Density and volume per atom of crystals that contain silicon

Table 1 gives calculated values of density and volume per atom for 14 crystals that contain silicon. The calculations used PBE and were run in VASP. Mean atomic masses are fixed by the composition. They do not depend on the calculations. A slight overestimate of volume is typical for PBE. The corresponding densities are slightly underestimated.

| crystal | structure | density (g/cm³) | volume per atom (Å³) | mean atomic mass (u) |
|---|---|---|---|---|
| RbSrSi2 | P4/mmm | 2.7 | 35.5 | 57.3 |
| Lu2Si3P | P4/mmm | 3.9 | 33.0 | 77.5 |
| Si3Bi2Te2 | P-3m1 | 6.0 | 30.1 | 108.2 |
| Si2Se | Pm | 3.0 | 24.6 | 45.0 |
| Si2Sn | P1 | 4.1 | 23.4 | 58.3 |
| Li3SiS6 | Fm-3m | 2.0 | 19.8 | 24.1 |
| TaSi2 | R3m | 6.7 | 19.5 | 79.0 |
| NbSi | P4/mmm | 6.4 | 15.6 | 60.5 |
| Si2B3 | Pmmm | 1.9 | 15.3 | 17.7 |
| Ta2SiO3 | R3m | 9.0 | 13.5 | 73.0 |
| Li4SiC2 | R-3m | 1.6 | 11.8 | 11.4 |
| Si2C | P6_3/mmc | 3.5 | 10.9 | 22.7 |
| AlSi2B4 | I4/mmm | 3.0 | 10.1 | 18.1 |
| Si3C4 | Im-3m | 3.3 | 9.5 | 18.9 |

The data show a tendency for the mean atomic mass and the density to move together. A crystal with a higher mean atomic mass mostly has a higher density. The trend does not hold for RbSrSi2 relative to Si2C. The mean atomic mass is higher for RbSrSi2 (57.3 u) than for Si2C (22.7 u). The density of RbSrSi2 (2.7 g/cm³) is nonetheless lower than that of Si2C (3.5 g/cm³). Although the atoms of RbSrSi2 are heavier than those of Si2C, RbSrSi2 is less dense. The reason is its volume per atom of 35.5 Å³, compared with 10.9 Å³. Density is mean atomic mass divided by this volume. Across the table, the density is highest for Ta2SiO3 and lowest for Li4SiC2. The two values are 9.0 g/cm³ and 1.6 g/cm³.